Table of calculated transverse speed of sound, density and maximum zone-centre phonon frequency without LO shift: crystals of three elements

The table collects the calculated transverse speed of sound, density and maximum zone-centre phonon frequency without LO shift of 13 crystals of three elements, obtained with PET-OMAD-S as implemented in UPET 0.3.1.

```
crystal	transverse speed of sound (km/s)	density (g/cm³)	max. phonon at Γ, no LO shift (cm⁻¹)
Hg4Se3S (P-4m2)	1.308	7.966	226.1
GaCd3N (Pm-3m)	1.415	7.468	380.6
TlCu2S2 (I4/mmm)	1.634	7.185	285.9
KBrF4 (I4/mcm)	1.779	3.036	508.0
MoPbO4 (I4_1/a)	1.895	6.899	848.4
In5Sb2P3 (I-4m2)	2.080	5.248	295.3
Ga2In5As7 (R3m)	2.193	5.498	249.6
PdAsS (P2_13)	2.480	6.794	320.6
Mg4CdS5 (R3m)	2.493	2.672	396.8
RbLaO2 (R-3m)	3.292	5.542	393.4
AlBAs2 (R3m)	3.396	4.288	623.7
WMoO6 (Fm-3m)	4.572	5.689	1001.4
LiMgP (half-Heusler)	4.591	1.944	342.5
```

The density is highest for Hg4Se3S (7.966 g/cm³) and lowest for LiMgP (1.944 g/cm³). An inverse relation between density and transverse speed of sound is seen: the crystals with a higher density mostly show a lower transverse speed of sound. One deviation is seen for WMoO6 compared with KBrF4: the density is higher for WMoO6 (5.689 g/cm³) than for KBrF4 (3.036 g/cm³), whereas the transverse speed of sound of WMoO6 (4.572 km/s) is higher than that of KBrF4 (1.779 km/s).